### Molybdenum-doped crystals: substitution energy and distance to the site's neighbours

For 11 molybdenum-doped crystals, the table gives the substitution energy and distance to the site's neighbours as calculated with PET-OMat-S in UPET 0.3.1.

| crystal | crystal structure | defect | substitution energy (eV) | mean distance to neighbours (Å) |
|---|---|---|---|---|
| Au | fcc | Mo-doped, cell of 27 atoms | 1.42 | 2.91 |
| AlCo | CsCl type | Mo-doped, cell of 32 atoms | 1.90 | 2.48 |
| PtRu | P4/mmm | Mo-doped, −1.6% biaxial strain in the (001) plane, cell of 32 atoms | -0.96 | 2.72 |
| InAs | zinc blende | Mo-doped, cell of 32 atoms | 2.30 | 2.50 |
| TaNb3As2P2 | Cm | Mo-doped, cell of 24 atoms | 0.95 | 2.55 |
| ZrHfTi2N4 | I-4m2 | Mo-doped, cell of 32 atoms | 2.80 | 2.25 |
| TaSi2 | P6_422 | Mo-doped, cell of 27 atoms | 0.07 | 2.68 |
| ZrTi2N3 | P-3m1 | Mo-doped, cell of 24 atoms | 2.84 | 2.20 |
| W2B | I4/mcm | Mo-doped, −2% biaxial strain in the (001) plane, cell of 24 atoms | -0.17 | 2.75 |
| TiN | I4/mmm | Mo-doped, +2.25% biaxial strain in the (001) plane, cell of 32 atoms | 2.95 | 2.19 |
| Cu2ZnSnSe4 | I-4 | Mo-doped, cell of 32 atoms | 2.17 | 2.43 |

A higher substitution energy tends to go with a smaller distance to the site's neighbours. Mo-doped Au and Mo-doped PtRu are an exception. With 1.42 eV against -0.96 eV, Mo-doped Au has the higher substitution energy, yet its distance to the site's neighbours of 2.91 Å is larger than the 2.72 Å of Mo-doped PtRu. Each defect is neutral, and its energy counts atoms as exchanged with the pure elements.